Crystals of space group R3m: calculated density of states near the Fermi level, density and mean nearest-neighbour distance

The table below lists 9 crystals of space group R3m together with their density of states near the Fermi level, density and mean nearest-neighbour distance, all of which were calculated with rev-vdW-DF2 in CP2K.

\begin{tabular}{lrrr}
\hline
crystal & DOS within 0.2 eV of the Fermi level (states/eV per atom) & density (g/cm³) & mean nearest-neighbour distance (Å) \\
\hline
SiGe2C & 0.271 & 4.8 & 2.1328 \\
B4Sb2AsN & 0.095 & 5.3 & 1.9743 \\
Sc2Ge2Te5 & 0.180 & 5.4 & 2.8526 \\
In2Te2S & 0.327 & 6.0 & 2.8463 \\
Ge7Pb3 & 0.171 & 6.3 & 2.6204 \\
BaRuN2 & 0.567 & 6.3 & 2.0545 \\
RuSnN2 & 0.436 & 6.6 & 2.0260 \\
TaS2 & 0.778 & 7.0 & 2.4757 \\
ZrNbCN & 0.334 & 7.5 & 2.2453 \\
\hline
\end{tabular}

The density ranges from 4.8 g/cm³ for SiGe2C up to 7.5 g/cm³ for ZrNbCN, so these two crystals mark the lowest and the highest density in the table. The table suggests that the density of states near the Fermi level follows the density in the same direction, so that a higher density generally goes along with a higher density of states near the Fermi level. Ge7Pb3 and SiGe2C run against this tendency. Ge7Pb3 has the higher density (6.3 g/cm³ against 4.8 g/cm³), while its density of states near the Fermi level of 0.171 states/eV per atom is lower than the 0.271 states/eV per atom of SiGe2C. Averaged over the 3 crystals that contain germanium, the density comes to 5.5 g/cm³. The remaining crystals give a mean of 6.5 g/cm³.